## Table of bulk modulus and lattice parameter a for crystals of space group C2/m that contain oxygen

The table lists the bulk modulus and lattice parameter a of 6 crystals of space group C2/m that contain oxygen, calculated with GFN1-xTB in tblite.

```
crystal    bulk modulus (GPa)   a (Å)
TiRu3O8                   157   8.992
Ru3PbO8                   130   9.184
Ga2O3                     119  12.694
ZnGa4CdO8                  97  10.395
IrRu3O8                   172   9.057
Ga4SnO8                   108  12.487
```

Of all entries, IrRu3O8 has the highest bulk modulus, at 172 GPa, and ZnGa4CdO8 the lowest, at 97 GPa. The tendency is clear but not strict: a larger lattice parameter a usually means a lower bulk modulus. Compare Ga2O3 with ZnGa4CdO8: lattice parameter a 12.694 Å against 10.395 Å, bulk modulus 119 GPa against 97 GPa. The lattice parameter a of Ga2O3 is larger, yet its bulk modulus is higher. Ru3PbO8 (lattice parameter a 9.184 Å) and IrRu3O8 (lattice parameter a 9.057 Å) are close in lattice parameter a but differ clearly in bulk modulus, 130 GPa against 172 GPa.